### Calculated work function and surface energy of films with (111) faces that contain tin

The table lists the work function and surface energy of 7 films with (111) faces that contain tin. All values were calculated with PBEsol in GPAW.

| crystal | crystal structure | film | work function (eV) | surface energy (J/m²) |
|---|---|---|---|---|
| LaSn3(111) | Cu3Au type | 10.9 Å | 3.7 | 0.650 |
| Sn(111) | fcc | 8.2 Å | 3.7 | 0.408 |
| Sc3Sn(111) | Cu3Au type | 10.3 Å | 3.7 | 1.216 |
| Mg3Sn(111) | Cu3Au type | 10.3 Å | 3.8 | 0.612 |
| IrSn2(111) | fluorite | 7.3 Å | 4.5 | 0.827 |
| Nb3Sn(111) | Cu3Au type | 9.6 Å | 4.6 | 1.833 |
| Pd3Sn(111) | Cu3Au type | 11.5 Å | 4.8 | 1.409 |

Top of the range in surface energy: Nb3Sn(111), 1.833 J/m². Bottom: Sn(111), 0.408 J/m². In most cases, where the surface energy is higher, the work function is larger. Not all pairs follow the trend. Sc3Sn(111) has a higher surface energy than Mg3Sn(111) (1.216 J/m² vs. 0.612 J/m²). Its work function is smaller, though: 3.7 eV vs. 3.8 eV.